This table lists 8 crystals of two elements. For each one it gives the Fermi velocity, density, mean nearest-neighbour distance and formation energy. All values were calculated with r2SCAN+SOC in the unnamed code.

\begin{tabular}{lrrrr}
\hline
crystal & mean Fermi velocity (×10⁵ m/s) & density (g/cm³) & mean nearest-neighbour distance (Å) & formation energy (eV/atom) \\
\hline
Nb2Mo (I4/mmm) & 5.425 & 9.111 & 2.78 & -0.103 \\
ThPb (I4\_1/amd) & 3.614 & 11.878 & 3.30 & -0.387 \\
ThBi (CsCl type) & 3.353 & 12.025 & 3.41 & -0.625 \\
ThPb (P4/mmm) & 3.833 & 12.172 & 3.42 & -0.436 \\
PtSb (NiAs type) & 7.237 & 12.615 & 2.77 & -0.385 \\
PtAs (NiAs type) & 5.951 & 12.622 & 2.62 & -0.237 \\
PtSn (NiAs type) & 9.980 & 12.874 & 2.74 & -0.568 \\
PtBi (NiAs type) & 8.035 & 14.588 & 2.82 & -0.146 \\
\hline
\end{tabular}

Now compare the density with the Fermi velocity. A higher density mostly comes with a higher Fermi velocity. But look at ThBi and Nb2Mo. ThBi has the higher density, 12.025 g/cm³ against 9.111 g/cm³. Yet its Fermi velocity is lower: 3.353 ×10⁵ m/s against 5.425 ×10⁵ m/s. Here's a series where just one element moves down its group: PtAs 5.951 ×10⁵ m/s, PtSb 7.237 ×10⁵ m/s, PtBi 8.035 ×10⁵ m/s. Each step raises the Fermi velocity.